**Results for cadmium interstitials: maximum shift of a host atom and defect formation energy**

For 9 cadmium interstitials, the table gives the maximum shift of a host atom and defect formation energy as calculated with SevenNet-0. The calculations were run in SevenNet 0.13.0.

```
crystal     crystal structure                             defect  max. shift of a host atom (Å)  defect formation energy (eV)
Mg2CdO3                 I-4m2  Cd interstitial, cell of 31 atoms                            1.2                           3.3
Cd3SeS2                  P3m1  Cd interstitial, cell of 25 atoms                            0.4                           1.2
Cd5HgSe5S                  R3  Cd interstitial, cell of 25 atoms                            2.6                           0.8
Cd6TeSe3S2                 Pm  Cd interstitial, cell of 25 atoms                            0.4                           1.0
Cd3TeSeS                 P3m1  Cd interstitial, cell of 25 atoms                            0.3                           0.9
Cd2SnO4                  Pbam  Cd interstitial, cell of 29 atoms                            0.3                           2.9
In2CdSe4                  I-4  Cd interstitial, cell of 36 atoms                            0.3                          -0.7
CdO               zinc blende  Cd interstitial, cell of 33 atoms                            0.2                           3.5
Cd2SeS                   R-3m  Cd interstitial, cell of 29 atoms                            0.5                           1.5
```

Looking at the maximum shift of a host atom column, the Cd interstitial in Cd5HgSe5S comes out on top with 2.6 Å and the Cd interstitial in CdO at the bottom with 0.2 Å. There is no clear connection here between the maximum shift of a host atom and the defect formation energy.